A table of crystals of space group F-43m that contain oxygen and their minimum optical phonon frequency, Poisson's ratio, mean nearest-neighbour distance and Debye temperature

Below you will find 7 crystals of space group F-43m that contain oxygen, each with its minimum optical phonon frequency, Poisson's ratio, mean nearest-neighbour distance and Debye temperature. These numbers were calculated, not measured: the method is rigid-ion Morse, and the program is LAMMPS.

```
crystal    min. optical phonon at Γ (cm⁻¹)  Poisson's ratio  mean nearest-neighbour distance (Å)  elastic Debye temperature (K)
ZrSiO4                                75.1            0.419                               1.6780                          343.6
Mg4SiSnO8                            150.0            0.329                               1.8504                          566.6
Mg4TiSnO8                            153.9            0.321                               1.9227                          573.0
ZnCr4CoO8                            161.2            0.321                               1.9781                          584.5
MgCr4NiO8                            161.2            0.328                               1.9833                          600.4
TiNi4SiO8                            150.6            0.289                               1.8105                          635.2
MgAl4CoO8                            211.7            0.327                               1.9160                          712.0
```

The highest Debye temperature belongs to MgAl4CoO8 (712.0 K), and the lowest to ZrSiO4 (343.6 K). Crystals with a higher Debye temperature mostly have a higher minimum optical phonon frequency as well. Here is one case that does not fit: the Debye temperature is 635.2 K for TiNi4SiO8 and 584.5 K for ZnCr4CoO8, while the minimum optical phonon frequency is 150.6 cm⁻¹ for TiNi4SiO8 and 161.2 cm⁻¹ for ZnCr4CoO8, so TiNi4SiO8 has the lower minimum optical phonon frequency of the two. If you take only the 3 crystals that contain silicon, their Debye temperature averages 515.1 K, compared with 617.5 K for the rest.

One caution: these calculations can't show whether every crystal here can be made. Some are only known on paper.